The following values of elastic constant C44, elastic constant C11, elastic constant C13 and shear modulus were calculated for 12 crystals that contain sodium with PET-OMat-S, using UPET.

| crystal | C44 (GPa) | C11 (GPa) | C13 (GPa) | shear modulus (GPa) |
|---|---|---|---|---|
| Na3Bi (P6_3/mmc) | 6 | 34 | 5 | 9.61 |
| Na6SiTe (P-6m2) | 6 | 29 | 6 | 7.12 |
| Na2Be3S4 (P-6m2) | 6 | 119 | 8 | 18.94 |
| NaLi2HfCuSe4 (P-42m) | 5 | 43 | 15 | 7.29 |
| NaLiCl2 (P4/mmm) | 17 | 50 | 16 | 16.72 |
| Na3AuCl4 (I4/mmm) | 10 | 48 | 24 | 10.02 |
| KNaSn7 (P3m1) | 5 | 40 | 24 | 5.61 |
| NaTiNCl (R3m) | 25 | 146 | 26 | 37.63 |
| NaGdInHg (P4/nmm) | 27 | 67 | 31 | 18.54 |
| NaVSO2 (P4/mmm) | 45 | 319 | 33 | 74.71 |
| Na2Ta3MnO8 (R3m) | 28 | 174 | 67 | 33.18 |
| NaLaPt10 (P6/mmm) | 73 | 226 | 124 | 68.05 |

In most cases, a higher shear modulus goes with a higher elastic constant C44. The tendency does not hold for Na2Be3S4 and NaLiCl2. The shear modulus of Na2Be3S4 is higher, 18.94 GPa against 16.72 GPa, but its elastic constant C44, 6 GPa, is lower than that of NaLiCl2, 17 GPa.